### Poisson's ratio, lattice parameter a and Young's modulus of crystals with the fcc structure

For 9 crystals with the fcc structure, Poisson's ratio, lattice parameter a and Young's modulus were calculated with PET-OMat-S, using UPET. The results are tabulated below.

```
crystal  Poisson's ratio  a (Å)  Young's modulus (GPa)
Fe                0.1411  3.457                    227
Cu                0.3486  3.612                    132
Rh                0.2563  3.830                    356
Ir                0.2360  3.872                    530
Pt                0.4133  3.969                    130
Ag                0.3846  4.149                     61
Mg                0.3084  4.505                     32
Ca                0.2874  5.520                     22
Sr                0.2935  6.032                     14
```

In most pairs of crystals, the one with the higher Young's modulus has the smaller lattice parameter a. Ir and Fe go against this tendency. Ir has the higher Young's modulus (530 GPa against 227 GPa), yet its lattice parameter a is larger: 3.872 Å against 3.457 Å.